Each row of the table is one of 20 point defects in crystals that contain oxygen. The columns give distance to the site's neighbours and maximum gap near the Fermi level, calculated with r2SCAN and the program VASP 6.6.1.

| crystal | crystal structure | defect | mean distance to neighbours (Å) | max. gap near the Fermi level (eV) |
|---|---|---|---|---|
| ZnCdO2 | P3m1 | 25% Mg | 2.0076 | 0.6 |
| W3MoO12 | Pmm2 | Nb-doped, cell of 32 atoms | 1.9298 | 1.0 |
| KTaO3 | cubic perovskite | 12.5% Pb | 2.8019 | 2.7 |
| GeO2 | P4_2/mnm | Sb-doped, cell of 24 atoms | 2.0153 | 1.5 |
| Na2MgC2O6 | R-3 | Li-doped, cell of 44 atoms | 2.3811 | 5.2 |
| LiNbO2 | P6_3/mmc | 12.5% Na | 2.2016 | 1.8 |
| Ba2AlSbO6 | Fm-3m | Cd-doped, cell of 40 atoms | 2.1592 | 2.3 |
| YVO4 | I4_1/a | Hf-doped, cell of 24 atoms | 1.9608 | 2.8 |
| HfO2 | rutile | 12.5% F | 2.2882 | 4.1 |
| ZrSiO4 | I4_1/amd | 25% Sc | 2.2291 | 5.2 |
| NaHO | – | 25% P, sheet | 1.4087 | 1.8 |
| Sn2SeO3 | R-3m | As-doped, cell of 24 atoms | 2.6307 | 0.9 |
| MgZn3O4 | Pmc2_1 | 6.25% N | 2.0024 | 0.7 |
| MgZnO2 | R-3m | Al-doped, cell of 32 atoms | 1.9671 | 2.8 |
| SiGe3O8 | P2/m | 6.25% F | 2.0263 | 2.3 |
| La2YAlO6 | R-3 | 16.7% N | 2.0286 | 2.5 |
| ZrO2 | P4_2/nmc | Ta-doped, cell of 24 atoms | 2.0026 | 4.0 |
| Zr2HfTiO8 | Cmmm | 25% La | 2.3318 | 2.9 |
| LaYAl2O6 | R32 | Ba-doped, cell of 40 atoms | 2.5788 | 4.8 |
| MgSiO3 | Cmcm | Ga-doped, cell of 30 atoms | 1.9561 | 5.4 |

The largest distance to the site's neighbours in the table belongs to KTaO3 with 12.5% Pb, at 2.8019 Å. The smallest belongs to NaHO with 25% P, at 1.4087 Å. We look for a trend between the distance to the site's neighbours and the maximum gap near the Fermi level. This table shows none. Compare Nb-doped W3MoO12 and Ga-doped MgSiO3. Their distances to the site's neighbours are nearly equal, 1.9298 Å and 1.9561 Å. Their maximum gaps near the Fermi level differ clearly, 1.0 eV against 5.4 eV.